**Computed distance to the site's neighbours and change in volume per atom for point defects in crystals that contain germanium**

The table holds 10 point defects in crystals that contain germanium with their distance to the site's neighbours and change in volume per atom, all calculated with MACE-MPA-0 using MACE.

| crystal | crystal structure | defect | mean distance to neighbours (Å) | change in volume (%) |
|---|---|---|---|---|
| Hf5Ge3 | P6_3/mcm | 10% Ti | 2.764 | -1.775 |
| Ge5Sn | Imm2 | 10% As, +1.6% biaxial strain in the (100) plane | 2.612 | -0.093 |
| MgGeN2 | P3m1 | Ga-doped, −0.5% biaxial strain in the (0001) plane, cell of 36 atoms | 1.837 | -0.070 |
| SiGeSn2 | P3m1 | Sb-doped, cell of 32 atoms | 2.775 | 0.176 |
| Ac4LiHgGe2 | R-3m | 6.25% Ba | 3.428 | 0.388 |
| SiGe | Cmc2_1 | 12.5% Ga, +2.4% biaxial strain in the (10-10) plane | 2.461 | 0.414 |
| Ti3VSi2Ge2 | Pmmm | 25% Al, −1.6% biaxial strain in the (001) plane | 2.786 | 0.828 |
| Pd2SiGe | P2_1/m | 25% Zn | 2.668 | 1.045 |
| Si13Ge | R3m | 2.56% Sb | 2.594 | 1.288 |
| Y2MgGe2 | P4/mbm | La-doped, cell of 30 atoms | 3.427 | 1.304 |

- The distance to the site's neighbours of Ac4LiHgGe2 with 6.25% Ba, 3.428 Å, is the largest distance to the site's neighbours here, while that of Ga-doped MgGeN2, 1.837 Å, is the smallest distance to the site's neighbours.
- In these crystals the change in volume per atom and the distance to the site's neighbours look unrelated.
- For Si13Ge with 2.56% Sb and La-doped Y2MgGe2 the change in volume per atom is almost the same (1.288 %, 1.304 %). The distance to the site's neighbours is not: 2.594 Å for Si13Ge with 2.56% Sb, 3.427 Å for La-doped Y2MgGe2.